# Calculated outward shift of the neighbours and maximum atomic spin moment for aluminium vacancies in crystals that contain nitrogen

Using the unnamed code and r2SCAN, I worked out the outward shift of the neighbours and maximum atomic spin moment of 10 aluminium vacancies in crystals that contain nitrogen. The results are gathered in the table.

```
crystal      crystal structure                                      defect  mean outward shift of neighbours (Å)  max. spin moment of an atom (μB)
ScAlN2                  P4/mmm                Al vacancy, cell of 31 atoms                                   0.2                              0.10
AlN                   wurtzite                Al vacancy, cell of 47 atoms                                   0.2                              0.48
AlGa2N3                   Imm2                Al vacancy, cell of 29 atoms                                   0.2                              0.50
Al4GaInN6                   Cm  Al vacancy (site 1 of 4), cell of 23 atoms                                   0.2                              0.53
Ta3Al3N8                    Pm  Al vacancy (site 3 of 3), cell of 41 atoms                                   0.2                              0.57
ZnAl6SiN8                   Pm  Al vacancy (site 1 of 4), cell of 31 atoms                                   0.2                              0.57
GaAlN2                    P3m1  Al vacancy (site 1 of 3), cell of 47 atoms                                   0.2                              0.58
Ga3AlN4                   P3m1                Al vacancy, cell of 31 atoms                                   0.2                              0.60
Al4GaIn7N12               P3m1  Al vacancy (site 1 of 2), cell of 23 atoms                                   0.4                              0.62
AlGaInN3                    Cm  Al vacancy (site 1 of 2), cell of 23 atoms                                   0.3                              0.64
```

The maximum atomic spin moments range from 0.10 μB for the Al vacancy in ScAlN2 up to 0.64 μB for the Al vacancy in AlGaInN3. The maximum atomic spin moment and the outward shift of the neighbours largely move in step: the larger the one, the larger the other, as a rule. The tendency does not hold for the Al vacancy in AlGaInN3 compared with the Al vacancy in Al4GaIn7N12. Although the maximum atomic spin moment of the Al vacancy in AlGaInN3 is larger (0.64 μB against 0.62 μB), its outward shift of the neighbours, 0.3 Å, is smaller than the 0.4 Å of the Al vacancy in Al4GaIn7N12. Splitting the table in two, I get a mean maximum atomic spin moment of 0.58 μB for the 6 crystals that contain gallium and of 0.43 μB for the rest.